Computed shear modulus, volume per atom and elastic constant C44 for a set of crystals that contain gallium

For 13 crystals that contain gallium, the shear modulus, volume per atom and elastic constant C44 were calculated with SevenNet-0 in SevenNet. The results follow.

| crystal | structure | shear modulus (GPa) | volume per atom (Å³) | C44 (GPa) |
|---|---|---|---|---|
| Ga5InAs6 | R3 | 24.39 | 24.71 | 21.92 |
| LiGaSn2O6 | R3 | 54.10 | 11.38 | 42.79 |
| AlGaSbP | P3m1 | 21.48 | 24.60 | 18.04 |
| GdGaO3 | R3c | 62.90 | 11.78 | 60.38 |
| Ga3InN4 | Pm-3m | 113.29 | 10.91 | 152.34 |
| GaInAs2 | P-4m2 | 20.93 | 26.65 | 23.71 |
| Zr2GaC | P6_3/mmc | 42.06 | 17.40 | 44.48 |
| YAl2GaO6 | R3 | 78.56 | 10.35 | 75.91 |
| V3Ga3N8 | P-6 | 22.66 | 13.54 | 19.85 |
| CaGaAsO | P6_3mc | 25.16 | 19.72 | 22.58 |
| GaSb | zinc blende | 16.15 | 30.04 | 18.62 |
| AlGaAu | half-Heusler | 9.96 | 19.15 | 15.33 |
| LuGaO3 | R-3 | 63.10 | 11.81 | 67.96 |

The elastic constant C44 and the shear modulus broadly increase together across the table. GaInAs2 and Ga5InAs6 depart from this. GaInAs2 has the higher elastic constant C44 (23.71 GPa against 21.92 GPa), yet its shear modulus is lower (20.93 GPa against 24.39 GPa). Of all entries, Ga3InN4 has the highest shear modulus, at 113.29 GPa. AlGaAu has the lowest, at 9.96 GPa.